### Data on Poisson's ratio, lattice parameter a and bulk modulus for crystals of space group P4/mcc

The table lists the Poisson's ratio, lattice parameter a and bulk modulus of 6 crystals of space group P4/mcc, calculated with PET-OMat-S in UPET 0.3.1.

| crystal | Poisson's ratio | a (Å) | bulk modulus (GPa) |
|---|---|---|---|
| TaTe4 | 0.342 | 6.738 | 30.6 |
| TaSe4 | 0.240 | 6.020 | 48.2 |
| Ti4NiP | 0.329 | 6.015 | 142.3 |
| CoW4P | 0.341 | 5.906 | 278.2 |
| TaS4 | 0.164 | 5.514 | 59.8 |
| Mn4BC | 0.320 | 4.889 | 247.7 |

- Crystals with a higher bulk modulus tend to have a smaller lattice parameter a.
- Compared with TaS4, Ti4NiP has a higher bulk modulus, 142.3 GPa against 59.8 GPa, and nevertheless a larger lattice parameter a, 6.015 Å against 5.514 Å.
- With 6.738 Å, TaTe4 shows the largest lattice parameter a. Mn4BC shows the smallest, with 4.889 Å.